Films that contain chlorine: ionisation energy, minimum direct gap and surface energy

Here are 8 films that contain chlorine. The columns show ionisation energy, minimum direct gap and surface energy. These are calculated values. The method is PBEsol, and the program is Quantum ESPRESSO.

```
crystal             crystal structure    film  ionisation energy (eV)  minimum direct gap (eV)  surface energy (J/m²)
Rb2LiRhCl6(10-10)               P-3m1  11.9 Å                     5.2                     1.69                  0.117
K4NaCl5(010)                     Immm  12.3 Å                     6.2                     4.94                  0.124
Zn2NCl(010)                    Pna2_1  10.9 Å                     6.3                     2.30                  0.766
LaCl3(0001)                    P6_3/m   6.5 Å                     6.8                     3.84                  0.439
K3Na2Cl5(010)                    Immm   9.1 Å                     6.3                     4.96                  0.123
Li2Ag2BrCl3(11-20)                R3m   5.7 Å                     5.6                     2.57                  0.290
PbCl2(100)                       Pnma   7.5 Å                     5.7                     2.84                  0.438
LiCl(001)                   rock salt  10.1 Å                     7.1                     5.96                  0.174
```

Among these crystals, LiCl(001) has the largest minimum direct gap. Rb2LiRhCl6(10-10) has the smallest one. There is a trend here. Where the ionisation energy is higher, the minimum direct gap is mostly larger as well. An exception is Zn2NCl(010) compared with PbCl2(100). Its ionisation energy is higher: 6.3 eV versus 5.7 eV. Its minimum direct gap is smaller: 2.30 eV versus 2.84 eV.